## Density and minimum direct gap of crystals that contain tellurium

Below are 7 crystals that contain tellurium, each with its density and minimum direct gap as calculated with LDA in CP2K 2026.2.

| crystal | density (g/cm³) | minimum direct gap (eV) |
|---|---|---|
| ZnCdTe2 (P-4m2) | 5.93 | 0.91 |
| CdAg2SiTe4 (I-42m) | 5.97 | 0.23 |
| Zn6Te5Se (P3m1) | 5.81 | 0.70 |
| Mg3Te2Se (Imm2) | 3.69 | 1.96 |
| ZnPbTe2 (P-6m2) | 5.98 | 0.19 |
| RbTe (Pbam) | 4.93 | 0.92 |
| Mg7Te6Se (R-3m) | 4.81 | 0.78 |

The density ranges from 3.69 g/cm³ for Mg3Te2Se up to 5.98 g/cm³ for ZnPbTe2. Crystals with a larger minimum direct gap mostly have a lower density. Zn6Te5Se and ZnCdTe2 are one counterexample. The minimum direct gap of ZnCdTe2 (0.91 eV) is larger than that of Zn6Te5Se (0.70 eV), but the density of ZnCdTe2 (5.93 g/cm³) is higher than that of Zn6Te5Se (5.81 g/cm³). Of the crystals here, 3 contain zinc. The density averages 5.91 g/cm³ among them and 4.85 g/cm³ among the rest.